### Computed maximum shift of a host atom and outward shift of the neighbours for point defects in crystals that contain lutetium

The following table presents calculated values of the maximum shift of a host atom and outward shift of the neighbours for 11 point defects in crystals that contain lutetium. The calculations were performed in UPET with PET-OMat-S.

```
crystal     crystal structure                                                                                    defect  max. shift of a host atom (Å)  mean outward shift of neighbours (Å)
Lu2MnS4                spinel                                                              Lu vacancy, cell of 27 atoms                            0.2                                  0.14
LaLuPt2Bi2                R3m                         La-on-Pt antisite (next to 4 Bi, 1 La and 3 Lu), cell of 24 atoms                            0.3                                  0.18
LaLuTa2O8                  C2                                         La-on-Ta antisite (site 1 of 2), cell of 24 atoms                            0.5                                  0.40
Lu2AgIrBi2                R3m                                                       Lu-on-Ir antisite, cell of 24 atoms                            0.4                                  0.19
LaLuCO                    R3m                                                              Lu vacancy, cell of 27 atoms                            0.5                                  0.40
LuNiSb           half-Heusler                                                       Sb-on-Ni antisite, cell of 24 atoms                            0.3                                  0.24
Lu2TaNbO8                  P2                                         Nb-on-Lu antisite (site 2 of 2), cell of 24 atoms                            0.2                                 −0.03
Ba2LuNbO6               Fm-3m                                                              Ba vacancy, cell of 29 atoms                            0.1                                  0.07
SrLu2O4                  Cmcm                                                       Lu-on-Sr antisite, cell of 28 atoms                            0.3                                 −0.21
Lu4Se3S                 Pm-3m                                       Lu vacancy (next to 2 S and 4 Se), cell of 31 atoms                            0.1                                 −0.03
LuCu5                   I-4m2  Lu-on-Cu antisite (6-fold site), −2% biaxial strain in the (001) plane, cell of 24 atoms                            0.2                                  0.10
```

- In most cases, a larger outward shift of the neighbours is accompanied by a larger maximum shift of a host atom.
- Compared with the Lu-on-Sr antisite in SrLu2O4, the Lu vacancy in Lu2MnS4 has the larger outward shift of the neighbours (0.14 Å against −0.21 Å) and nevertheless the smaller maximum shift of a host atom (0.2 Å against 0.3 Å), contrary to the tendency.
- Among the 3 crystals that contain lanthanum, the outward shift of the neighbours averages 0.33 Å, whereas the remaining crystals average 0.06 Å.